Runs in UPET with PET-OMat-S gave the mean nearest-neighbour distance and surface energy of the 10 films with (11-20) faces that contain iodine listed in the table.

```
crystal          crystal structure   film  mean nearest-neighbour distance (Å)  surface energy (J/m²)
Na3I2Br(11-20)               P-6m2  8.6 Å                               3.0008                    0.1
Ni2AsI(11-20)                P-6m2  3.7 Å                               2.3893                    0.2
AgBiAsI(11-20)                P3m1  4.3 Å                               2.5968                    0.2
Li2ICl(11-20)                 R-3m  6.0 Å                               2.5798                    0.2
BaZrPI(11-20)                  R3m  6.1 Å                               2.8066                    0.4
Mg2AsI(11-20)                 P3m1  6.2 Å                               2.6628                    0.5
LaI(11-20)               NiAs type  6.0 Å                               3.2820                    0.5
SrZrPI(11-20)                  R3m  6.1 Å                               2.7747                    0.5
KMgNiIO6(11-20)               P312  5.2 Å                               2.0050                    1.0
Y3Si2I(11-20)                P-3m1  6.2 Å                               2.8485                    1.1
```

No clear tendency linked the mean nearest-neighbour distance to the surface energy among these crystals. Of the crystals in the table, LaI(11-20) had the largest mean nearest-neighbour distance (3.2820 Å) and KMgNiIO6(11-20) the smallest mean nearest-neighbour distance (2.0050 Å).